Comparing crystals of three elements by effective electron mass, minimum direct gap and effective hole mass

In this example, GPAW and PBEsol+D3(BJ) were used to calculate the effective electron mass, minimum direct gap and effective hole mass for 16 crystals of three elements, and the results are collected in the table below. The structures used here were relaxed beforehand with a different method, PBE+D3(BJ).

| crystal | structure | electron mass (mₑ) | minimum direct gap (eV) | hole mass (mₑ) |
|---|---|---|---|---|
| Li4I3Cl | P3m1 | 0.378 | 4.23 | 1.1 |
| MgCdCl4 | C2/m | 0.434 | 3.93 | 1.4 |
| Au2IBr | I4_1md | 0.501 | 2.23 | 1.0 |
| ZnSnO2 | P4/nmm | 0.375 | 1.42 | 0.6 |
| CaB2I8 | P-3m1 | 0.392 | 1.38 | 2.6 |
| Sn3SeS5 | P3m1 | 0.354 | 1.12 | 0.5 |
| Sn4SeS7 | P3m1 | 0.328 | 1.04 | 0.6 |
| Sn2SeS3 | P3m1 | 0.321 | 1.01 | 0.6 |
| Ga3Se2S | Cm | 0.133 | 0.95 | 0.3 |
| Sn4Se3S5 | P3m1 | 0.308 | 0.87 | 0.5 |
| ZnSiN2 | R3m | 0.222 | 0.70 | 0.6 |
| Rb5PBr2 | P4/mmm | 0.237 | 0.60 | 1.9 |
| Bi2Te2S | R3m | 0.134 | 0.52 | 0.2 |
| In2SeS | P6_3mc | 0.094 | 0.47 | 0.2 |
| In2SeS | P-6m2 | 0.087 | 0.40 | 0.1 |
| In3Se2S | Cm | 0.076 | 0.34 | 0.1 |

As a general pattern, the effective electron mass tends to be larger where the effective hole mass is larger. Some crystals may not follow it. Exceptions do occur, such as Rb5PBr2 compared with ZnSnO2. With 1.9 mₑ against 0.6 mₑ, Rb5PBr2 has the larger effective hole mass, but its effective electron mass (0.237 mₑ) is smaller than that of ZnSnO2 (0.375 mₑ). If we average separately, the 3 crystals that contain iodine reach a mean effective hole mass of 1.6 mₑ, and the rest reach 0.6 mₑ.